### Films that contain magnesium: electron affinity, minimum direct gap and ionisation energy

Below are electron affinity, minimum direct gap and ionisation energy for 16 films that contain magnesium, as obtained from calculations with r2SCAN+rVV10 in VASP 6.6.1. Prior to these calculations, all structures had been relaxed with r2SCAN.

```
crystal          crystal structure                    film  electron affinity (eV)  minimum direct gap (eV)  ionisation energy (eV)
KMgBi(100)                  P4/nmm                  12.2 Å                    2.94                      0.7                    3.68
MgSiN2(11-20)                 R-3m                   7.1 Å                    2.59                      1.7                    4.32
Mg2TaN3(010)                  C2/m                  13.9 Å                    4.17                      0.5                    4.72
MgPbS2(010)                   Pmmn                  17.1 Å                    3.00                      2.1                    4.74
MgSiAs2(110)                 I-42d                   8.4 Å                    4.30                      1.1                    5.39
MgHg2Te3(100)                I-4m2                   9.2 Å                    4.16                      1.3                    5.43
MgGeP2(010)                 Pna2_1                  16.3 Å                    4.05                      1.9                    5.67
Mg4PBr5(10-10)               P-62m                  20.4 Å                    2.99                      2.9                    5.68
MgHf2O5(001)                  Cmcm                   5.2 Å                    1.93                      4.2                    5.70
Mg2SeS(110)                 P4/mmm                  10.6 Å                    2.71                      3.1                    5.77
MgBeHgS3(11-20)               P3m1                   5.8 Å                    3.61                      2.4                    6.06
MgTe(11-20)               wurtzite                   9.1 Å                    2.91                      3.3                    6.20
MgZn4S5(11-20)                 R3m                   5.8 Å                    3.14                      3.2                    6.35
Mg2TeSe(11-20)                   –  8 Å, Te at the surface                    3.11                      3.3                    6.35
MgSe(11-20)                      –  8 Å, Se at the surface                    3.13                      3.5                    6.60
MgSiO3(11-20)                  R3c                   7.3 Å                    2.65                      4.3                    6.94
```

- The minimum direct gap ranges from 0.5 eV for Mg2TaN3(010) to 4.3 eV for MgSiO3(11-20).
- Where the minimum direct gap is larger, the ionisation energy is usually higher too.
- MgHf2O5(001) and MgZn4S5(11-20) do not follow this tendency. MgHf2O5(001) has the larger minimum direct gap (4.2 eV against 3.2 eV), but its ionisation energy is lower (5.70 eV against 6.35 eV).